### The elastic constant C11, Debye temperature and shear modulus of crystals of three elements

The elastic constant C11, Debye temperature and shear modulus of 13 crystals of three elements are shown below. They were computed with SevenNet at the SevenNet-0 level.

```
crystal                    C11 (GPa)  elastic Debye temperature (K)  shear modulus (GPa)
LiI3O8 (P-4)                      29                          184.8                  8.8
MnHI (P6_3/mmc)                   39                          198.4                 12.3
MgZnTe2 (P4/mmm)                  90                          229.7                 23.1
MnCr2Sb3 (P-3m1)                 113                          267.1                 34.2
ScTaCo2 (P4/mmm)                 170                          248.9                 31.6
BaGeO3 (cubic perovskite)        226                          524.3                 92.8
TiTaW2 (P4mm)                    246                          160.6                 21.8
TaPt6Mo (P-6m2)                  295                          208.6                 45.7
NbPt6Mo (P-6m2)                  305                          223.4                 49.3
Mn3Ni2Pt3 (P4mm)                 315                          235.7                 36.7
Hf3V2N5 (R-3m)                   347                          385.1                 70.9
ScZrC2 (R-3m)                    365                          680.5                119.1
Ta3V2N5 (P-6m2)                  437                          393.1                 74.9
```

Most crystals with a higher elastic constant C11 also show a higher shear modulus. Mn3Ni2Pt3 goes against this tendency when set beside BaGeO3. Its elastic constant C11 is higher (315 GPa against 226 GPa). Its shear modulus is lower (36.7 GPa against 92.8 GPa).